The mean nearest-neighbour distance, density and minimum direct gap in this table belong to 12 crystals that contain sodium and result from calculations with PBEsol in VASP. Keep in mind that the calculations say nothing about whether each crystal can actually be made, and some exist only on paper.

| crystal | structure | mean nearest-neighbour distance (Å) | density (g/cm³) | minimum direct gap (eV) |
|---|---|---|---|---|
| Na2AsPH8O10 | Pm | 1.292 | 2.433 | 4.33 |
| Na2InH4BrO4 | P4/nmm | 1.425 | 3.159 | 3.33 |
| Na2LiN3O6 | Imm2 | 1.540 | 2.165 | 2.26 |
| NaLiSb2F12 | R-3m | 1.935 | 3.116 | 4.90 |
| NaBCl4 | Cmcm | 2.024 | 2.013 | 5.81 |
| NaAuO | Cmme | 2.061 | 7.066 | 1.68 |
| NaZr2BiO6 | Pmm2 | 2.108 | 6.001 | 3.37 |
| NaAlO2 | Fd-3m | 2.119 | 2.154 | 1.43 |
| KNa2LiO2 | I4mm | 2.122 | 2.105 | 1.87 |
| NaVS3 | R3c | 2.268 | 2.992 | 0.54 |
| NaCu2SbS4 | I-42m | 2.358 | 3.900 | 0.25 |
| K2NaGaCl6 | Fm-3m | 2.628 | 2.504 | 2.88 |

Knowing the minimum direct gap of a crystal here tells you little about its density. Of all entries, NaAuO shows the highest density (7.066 g/cm³) and NaBCl4 the lowest (2.013 g/cm³). With minimum direct gaps of 3.33 eV and 3.37 eV, Na2InH4BrO4 and NaZr2BiO6 are close in minimum direct gap, yet their densities (3.159 g/cm³ against 6.001 g/cm³) are clearly apart.